Computed gap between filled and empty levels and change in volume per atom for hafnium-doped crystals that contain oxygen

Here we have 7 hafnium-doped crystals that contain oxygen, and for each one the table lists the gap between filled and empty levels and change in volume per atom, all calculated with r2SCAN+D3(BJ) in the unnamed plane-wave code.

```
crystal    crystal structure                      defect  gap between filled and empty levels (eV)  change in volume (%)
K3TaO8                 I-42m  Hf-doped, cell of 48 atoms                                      0.00                 0.965
Sr2LaRuO6                R-3  Hf-doped, cell of 40 atoms                                      0.00                -3.877
Ba3Nb2O8                R-3m  Hf-doped, cell of 26 atoms                                      0.00                 0.960
YCuO2                   R-3m  Hf-doped, cell of 28 atoms                                      0.00                -1.923
CaTa4O11              P6_322  Hf-doped, cell of 32 atoms                                      0.54                 1.914
SrZrTeO6                P312  Hf-doped, cell of 54 atoms                                      3.46                -0.111
Zr3TiO8                I-42m  Hf-doped, cell of 48 atoms                                      3.88                -0.130
```

Of all the crystals here, Hf-doped CaTa4O11 gives the largest change in volume per atom, 1.914 %, and Hf-doped Sr2LaRuO6 the smallest change in volume per atom, -3.877 %. Knowing the change in volume per atom of one of these crystals wouldn't let us guess its gap between filled and empty levels with any confidence.